In the table below are the elastic constant C33, elastic constant C12 and band gap of 18 crystals of three elements. These values were not taken from elsewhere but calculated by us with PBE in the unnamed plane-wave code.

| crystal | structure | C33 (GPa) | C12 (GPa) | band gap (eV) |
|---|---|---|---|---|
| BaBe3O4 | P-62c | 261.1 | 91 | 4.345 |
| LiNbO3 | R-3 | 118.8 | 100 | 3.958 |
| InPS4 | I-4 | 28.3 | 2 | 2.331 |
| LiCuCl2 | P3m1 | 53.5 | 30 | 1.429 |
| Sc3GaN4 | I4/mmm | 334.9 | 112 | 0.594 |
| Sc2InN3 | I4/mmm | 298.2 | 68 | 0.586 |
| Li6BiAs | P4/mmm | 47.7 | -11 | 0.478 |
| GaInS3 | R-3 | 122.1 | 69 | 0.247 |
| CuBiO2 | P4mm | 36.4 | 80 | 0.000 |
| MgHgS2 | P4/mmm | 98.4 | 42 | 0.000 |
| Sc2VN3 | P-3m1 | 477.2 | 124 | 0.000 |
| Eu2TeS | P4/mmm | 104.6 | 36 | 0.000 |
| HfTaN | P4/nmm | 274.4 | 160 | 0.000 |
| LaMgGa | P-62m | 87.5 | 27 | 0.000 |
| Si3Ge3Sn2 | P3m1 | 138.0 | 39 | 0.000 |
| ZrHfC2 | P4/mmm | 480.0 | 130 | 0.000 |
| LaZn3Si2 | P6/mmm | 132.1 | 48 | 0.000 |
| Co3IrSi4 | R3 | 390.4 | 159 | 0.000 |

On the whole, crystals with a higher elastic constant C33 also tend to have a higher elastic constant C12, although the trend is not without exceptions. The comparison between Eu2TeS and CuBiO2 runs the other way. Although the elastic constant C33 of Eu2TeS is higher, at 104.6 GPa against 36.4 GPa, its elastic constant C12 is lower, at 36 GPa against 80 GPa. Another pair that departs from the tendency is Sc2InN3 and LiNbO3. Although the elastic constant C33 of Sc2InN3 is higher, at 298.2 GPa compared with 118.8 GPa, its elastic constant C12 is lower, with 68 GPa against 100 GPa for LiNbO3. Of all the entries, ZrHfC2 shows the highest elastic constant C33, namely 480.0 GPa, and InPS4 the lowest, namely 28.3 GPa.